The densities of states near the Fermi level of crystals that contain carbon from calculation

We calculated the densities of states near the Fermi level of 17 crystals that contain carbon with PBEsol in CP2K and list the results below. All structures were first relaxed with r2SCAN and then used for these calculations. The column of mean atomic mass is fixed by the composition and does not depend on the calculations.

| crystal | DOS within 0.2 eV of the Fermi level (states/eV per atom) | mean atomic mass (u) |
|---|---|---|
| Ti3CN2 (Immm) | 0.359 | 30.6 |
| TiVC2 (R-3m) | 0.413 | 30.7 |
| MoSiC2 (R3m) | 0.381 | 37.0 |
| Nb2CN (Imm2) | 0.495 | 53.0 |
| Nb4MoCN4 (P3m1) | 0.231 | 53.6 |
| TaNb4CN4 (P3m1) | 0.303 | 62.1 |
| LaRh2B2C (I4/mmm) | 0.379 | 63.1 |
| Hf2TiCN2 (I4/mmm) | 0.270 | 74.1 |
| TaAlMoC (P-6m2) | 0.428 | 79.0 |
| TiTa2W2C5 (I4/mmm) | 0.374 | 83.8 |
| ZrHf2CN (R3m) | 0.730 | 94.8 |
| Hf5C4N (R-3m) | 0.148 | 95.5 |
| Hf2CN (R3m) | 0.321 | 95.7 |
| Hf4CN3 (Cmmm) | 0.249 | 96.0 |
| LuRu3C (Pm-3m) | 0.732 | 98.0 |
| Ta2AlC (P6_3/mmc) | 0.331 | 100.2 |
| Ta2C (CdI2 type) | 0.235 | 124.6 |

No consistent trend links the mean atomic mass to the density of states near the Fermi level here. At the top of the density of states near the Fermi level scale stands LuRu3C with 0.732 states/eV per atom, at the bottom Hf5C4N with 0.148 states/eV per atom. Nb4MoCN4 and Ta2C have nearly the same density of states near the Fermi level, 0.231 states/eV per atom and 0.235 states/eV per atom, but clearly different values of mean atomic mass, 53.6 u and 124.6 u.